Calculated volume per atom and formation energy of crystals that contain nitrogen

This table gives calculated volume per atom and formation energy for 10 crystals that contain nitrogen. The method is r2SCAN, and the calculations were done in VASP.

```
crystal      structure  volume per atom (Å³)  formation energy (eV/atom)
Sc2TaNbN4O2       Amm2                  16.4                      -2.095
Sc5Al2N7          C2/m                  10.6                      -1.899
AlGaB2N4          P3m1                   8.4                      -0.861
Sc3Al3GaBN8         Pm                  11.5                      -1.365
Zr8SiCN6          C2/m                  13.1                      -1.466
Ti3Ta2VN6         Amm2                   9.8                      -1.552
Sc2AlN3          P-3m1                  10.4                      -1.898
HfMoCN           I-4m2                  11.2                      -0.867
Hf5P2CN2            Cm                  14.3                      -1.367
Mn3PtN           P-4m2                  12.5                      -0.690
```

At one end of the volume per atom column stands Sc2TaNbN4O2 with 16.4 Å³. At the other end stands AlGaB2N4 with 8.4 Å³. Knowing the volume per atom of a crystal here says little about its formation energy. Of the crystals listed, 4 contain aluminium. Their mean volume per atom is 10.2 Å³, while the remaining crystals average 12.9 Å³.